# Computed formation energy and volume per atom, crystals that contain aluminium

For 15 crystals that contain aluminium, the table shows formation energy and volume per atom. These are results of PET-OMat-S+D3(BJ) calculations run in UPET. The column of mean atomic mass needs no calculation, only the formula.

| crystal | mean atomic mass (u) | formation energy (eV/atom) | volume per atom (Å³) |
|---|---|---|---|
| Mg2ZnAl3Sb3Te3 (Cm) | 79 | -0.33 | 30.2 |
| Al5GaIn6Se6S6 (P31m) | 65 | -0.62 | 25.1 |
| AlInSe3 (R32) | 76 | -0.61 | 23.0 |
| Al5Ga3As8 (Cm) | 59 | -0.36 | 22.8 |
| AlInP2 (P-4m2) | 51 | -0.37 | 22.7 |
| Al2GaInAsP3 (Pm) | 51 | -0.39 | 22.1 |
| Al5CuS8 (F-43m) | 32 | -1.13 | 17.3 |
| AlGa4In2N7 (Imm2) | 45 | -0.54 | 12.4 |
| YSc2AlN4 (I-4m2) | 33 | -1.69 | 11.5 |
| ScAl3N4 (P3m1) | 23 | -1.54 | 11.3 |
| AlGa2N3 (P6_3mc) | 35 | -0.92 | 11.1 |
| YSc3Al2N6 (C2) | 30 | -1.71 | 11.0 |
| Sc4Al2GaN7 (R3m) | 29 | -1.59 | 10.1 |
| AlB6N7 (Fmm2) | 14 | -1.20 | 9.2 |
| Al2B3PN4 (Imm2) | 17 | -0.89 | 8.7 |

Mg2ZnAl3Sb3Te3 has the highest formation energy in the table, at -0.33 eV/atom, and YSc3Al2N6 the lowest, at -1.71 eV/atom. On the whole, the formation energy is higher where the mean atomic mass is higher. One exception: YSc2AlN4 has a higher mean atomic mass than Al2B3PN4, 33 u against 17 u, but a lower formation energy, -1.69 eV/atom against -0.89 eV/atom. Mean formation energy: -1.63 eV/atom for the 4 crystals that contain scandium, -0.67 eV/atom for the rest.